**Computed Fermi velocity, formation energy and mean nearest-neighbour distance for crystals of two elements**

What follows is a table of 15 crystals of two elements with their Fermi velocity, formation energy and mean nearest-neighbour distance, each value calculated with LAK in VASP 6.6.1.

| crystal | structure | mean Fermi velocity (×10⁵ m/s) | formation energy (eV/atom) | mean nearest-neighbour distance (Å) |
|---|---|---|---|---|
| Cr2Al | I4/mmm | 3.1 | 0.224 | 2.4665 |
| AlP | rock salt | 6.2 | -0.260 | 2.5189 |
| AlP | WC type | 13.2 | -0.017 | 2.5495 |
| CuIr | R-3m | 3.6 | 0.047 | 2.6583 |
| VAl3 | I4/mmm | 2.3 | -0.362 | 2.6592 |
| Al3Cu | C2/m | 11.5 | -0.046 | 2.6947 |
| TaRe | P4/nmm | 3.6 | -0.268 | 2.7666 |
| YS | rock salt | 8.8 | -2.182 | 2.7919 |
| HfPt2 | I4/mmm | 4.8 | -1.166 | 2.8030 |
| TaAu | P4/nmm | 3.2 | -0.007 | 2.8687 |
| GeSn | I-4m2 | 12.3 | 0.434 | 2.8958 |
| ThRh | Cmcm | 6.0 | -1.029 | 2.9082 |
| CrTe | NiAs type | 4.0 | -0.293 | 2.9237 |
| Al2Pb | CdI2 type | 12.6 | 0.418 | 2.9313 |
| ThAu | Cmcm | 3.2 | -0.677 | 3.1007 |

Of all the crystals in the table, GeSn has the highest formation energy, at 0.434 eV/atom, while YS has the lowest, at -2.182 eV/atom. In this set of crystals, knowing the formation energy tells you little about the mean nearest-neighbour distance.